**Calculated mean nearest-neighbour distance and density of crystals of three elements**

We ran PBE calculations in VASP for 14 crystals of three elements. The table shows the resulting mean nearest-neighbour distance and density.

<table>
<tr><th>crystal</th><th>structure</th><th>mean nearest-neighbour distance (Å)</th><th>density (g/cm³)</th></tr>
<tr><td>AuPdSb8</td><td>C222</td><td>2.819</td><td>7.98</td></tr>
<tr><td>SiSn2Pb</td><td>R3m</td><td>2.716</td><td>5.78</td></tr>
<tr><td>Rh6SiGe</td><td>P4/mmm</td><td>2.672</td><td>10.71</td></tr>
<tr><td>Ga7Sb6As</td><td>R3m</td><td>2.645</td><td>5.26</td></tr>
<tr><td>NiCu2Ag</td><td>F-43m</td><td>2.578</td><td>9.24</td></tr>
<tr><td>Co2Cu2Ag</td><td>R3m</td><td>2.559</td><td>9.10</td></tr>
<tr><td>Ga3AlAs4</td><td>R3m</td><td>2.485</td><td>4.70</td></tr>
<tr><td>Fe2Ni5Cu3</td><td>P4/mmm</td><td>2.452</td><td>8.59</td></tr>
<tr><td>Al6CoNi2</td><td>P-3m1</td><td>2.448</td><td>4.10</td></tr>
<tr><td>Co4RuSi10</td><td>R-3m</td><td>2.313</td><td>5.15</td></tr>
<tr><td>KRhO2</td><td>R-3m</td><td>2.243</td><td>5.56</td></tr>
<tr><td>MgAgF3</td><td>cubic perovskite</td><td>2.154</td><td>4.99</td></tr>
<tr><td>ZrWN2</td><td>P-6</td><td>2.107</td><td>10.60</td></tr>
<tr><td>KIr4O8</td><td>I4/m</td><td>2.078</td><td>9.52</td></tr>
</table>

There is no clear trend between density and mean nearest-neighbour distance among these crystals. The density of Rh6SiGe is 10.71 g/cm³, close to the 10.60 g/cm³ of ZrWN2. Yet the mean nearest-neighbour distance is 2.672 Å for Rh6SiGe and 2.107 Å for ZrWN2.